# Table of density of states near the Fermi level and work function for films with (010) faces

The following table gives the density of states near the Fermi level and work function of 8 films with (010) faces. The values are results of r2SCAN calculations carried out in VASP 6.6.1. Structural relaxation preceded these calculations and was done with PBEsol.

| crystal | crystal structure | film | DOS within 0.2 eV of the Fermi level (states/eV per atom) | work function (eV) |
|---|---|---|---|---|
| Si3GeSn6Pb2(010) | – | 8 Å, Pb at the surface | 0.432 | 4.1 |
| VWSi4(010) | Cmmm | 7.8 Å | 0.603 | 4.4 |
| Pd3P(010) | Pnma | 3.7 Å | 0.770 | 4.5 |
| Nb6AsP5(010) | Imm2 | 10.1 Å | 0.494 | 4.6 |
| PdPtSi2(010) | P2_1/m | 5.3 Å | 0.366 | 4.8 |
| TiNiS2(010) | Imm2 | 5.6 Å | 1.081 | 4.8 |
| AlMo3(010) | Immm | 6.6 Å | 0.791 | 4.9 |
| TiAs2(010) | Pnnm | 16.4 Å | 0.470 | 4.9 |

Between density of states near the Fermi level and work function the table reveals no consistent trend. Averaged over the 3 crystals that contain silicon, the density of states near the Fermi level is 0.467 states/eV per atom, against 0.721 states/eV per atom for the others.